## Formation energy and maximum atomic spin moment of crystals of space group P6/mmm

We calculated the formation energy and maximum atomic spin moment of 8 crystals of space group P6/mmm. The method was PBE. The calculations ran in VASP 6.6.1. The mean atomic mass comes from the formula alone. No calculation was needed for it.

\begin{tabular}{lrrr}
\hline
crystal & mean atomic mass (u) & formation energy (eV/atom) & max. spin moment of an atom (μB) \\
\hline
TaV6Sn6 & 92.22 & -0.04 & 0.00 \\
LaNi6Sn6 & 92.56 & -0.26 & 0.00 \\
KCo2Hg9 & 163.52 & 0.15 & 1.31 \\
YNi4B & 55.75 & -0.49 & 0.00 \\
SrGa9Ni2 & 69.38 & -0.30 & 0.00 \\
LuMn3CoC & 68.45 & -0.09 & 1.93 \\
ZrMn6Ge6 & 65.89 & -0.30 & 2.14 \\
Ta7Mn3B8 & 84.33 & -0.71 & 0.94 \\
\hline
\end{tabular}

There is no clear link between the mean atomic mass and the maximum atomic spin moment in this set. 3 crystals in the table contain manganese. Their mean maximum atomic spin moment is 1.67 μB. The mean for the others is 0.26 μB. SrGa9Ni2 and LuMn3CoC have nearly the same mean atomic mass: 69.38 u and 68.45 u. Their maximum atomic spin moments differ clearly: 0.00 μB and 1.93 μB.